For this report I calculated the effective hole mass and minimum direct gap of 17 crystals of three elements, using rev-vdW-DF2 in CP2K 2026.2, and the results are gathered in the table below. The geometries come from an earlier relaxation with r2SCAN.

```
crystal          structure  hole mass (mₑ)  minimum direct gap (eV)
HfGeTe4             Cmc2_1           0.383                    0.506
Lu2H2C               I-4m2           0.518                    1.365
Sc2H2C               I-4m2           0.609                    1.519
BaSnS2              P2_1/c           0.479                    1.803
Na3BN2              P2_1/c           3.140                    1.843
BaTiO3    cubic perovskite           1.091                    1.874
ScInN2                Pmmn           0.577                    1.926
GeSnC2                  Cm           0.393                    2.192
Hf3Si3N8                R3           1.820                    2.797
Si3SnO8               P2/m           1.407                    3.033
NaPF4                 R-3m           3.553                    3.228
Hf3N2O3               Cmcm           1.007                    3.583
Si3GeO8               P2/m           1.299                    3.905
NaAsF4                R-3m           3.601                    4.008
Na2MoO4             spinel           6.030                    4.480
Tl2SiF6              Fm-3m           1.133                    4.776
MgSO4                 Cmcm           2.047                    5.807
```

- In most cases a larger minimum direct gap goes with a larger effective hole mass.
- One exception concerns Hf3N2O3 and Na3BN2. The minimum direct gap is larger for Hf3N2O3 (3.583 eV) than for Na3BN2 (1.843 eV), while the effective hole mass of Hf3N2O3, at 1.007 mₑ, is smaller than that of Na3BN2, at 3.140 mₑ.
- Taking the 4 crystals that contain sodium on their own gives a mean effective hole mass of 4.081 mₑ, while the rest of the table averages 0.982 mₑ.
- Looking at the effective hole mass, the two ends of the range are Na2MoO4 at 6.030 mₑ and HfGeTe4 at 0.383 mₑ.